Crystals that contain oxygen: elastic constant C33, mean nearest-neighbour distance and longitudinal speed of sound

The 8 crystals that contain oxygen in the table come with their elastic constant C33, mean nearest-neighbour distance and longitudinal speed of sound. These are PBE results from the unnamed code.

| crystal | structure | C33 (GPa) | mean nearest-neighbour distance (Å) | longitudinal speed of sound (km/s) |
|---|---|---|---|---|
| ScGaAu2O4 | P-3m1 | 372.8 | 2.071 | 4.78 |
| Sc3GaO6 | R-3 | 195.2 | 2.049 | 7.56 |
| Hf2AlCuO6 | R3 | 234.8 | 1.989 | 5.62 |
| VO2 | rutile | 443.3 | 1.922 | 9.10 |
| AlGaCu2O4 | P-3m1 | 485.8 | 1.898 | 6.72 |
| AgReO4 | I4_1/a | 50.8 | 1.879 | 2.31 |
| Al2O3 | R-3c | 452.6 | 1.874 | 10.48 |
| GeO2 | P4_12_12 | 40.3 | 1.766 | 3.75 |

The elastic constant C33 ranges from 40.3 GPa for GeO2 to 485.8 GPa for AlGaCu2O4. On the whole, the longitudinal speed of sound is higher in crystals whose elastic constant C33 is higher. The tendency does not hold for ScGaAu2O4 compared with Sc3GaO6. ScGaAu2O4 has the higher elastic constant C33, 372.8 GPa against 195.2 GPa. Its longitudinal speed of sound of 4.78 km/s is still lower than the 7.56 km/s of Sc3GaO6. AlGaCu2O4 and VO2 are another exception. AlGaCu2O4 has the higher elastic constant C33, with 485.8 GPa against 443.3 GPa. Yet its longitudinal speed of sound is lower, with 6.72 km/s against 9.10 km/s. 3 crystals in the table contain aluminium. Their mean elastic constant C33 is 391.1 GPa, compared with 220.5 GPa for the remaining ones.